Calculated effective hole mass and band gap of crystals that contain tin

Using VASP 6.6.1, we computed the effective hole mass and band gap of 9 crystals that contain tin at the PBE level. The results are listed in the table.

| crystal | structure | hole mass (mₑ) | band gap (eV) |
|---|---|---|---|
| GeSnTeSe | R3m | 0.166 | 0.4 |
| Ge3Sn3P6N2 | P-6 | 0.251 | 0.5 |
| HfSnO4 | P-3m1 | 1.719 | 2.1 |
| Ti2Sn3O10 | Cmmm | 1.761 | 1.6 |
| ZnCdSn2O4 | Pm | 1.729 | 0.7 |
| MgSnP2 | I-42d | 0.254 | 1.2 |
| Ge3SnBi4O14 | R-3m | 2.468 | 2.4 |
| Pt2Sn2SeS7 | Cm | 0.754 | 0.7 |
| HfSiSn2O8 | Immm | 1.696 | 1.9 |

A larger band gap is, for most of the crystals, accompanied by a larger effective hole mass. This trend is not without exceptions. HfSnO4 has a larger band gap than Ti2Sn3O10 (2.1 eV against 1.6 eV), yet its effective hole mass is smaller (1.719 mₑ against 1.761 mₑ).

With PBE, calculated band gaps usually fall below the measured ones.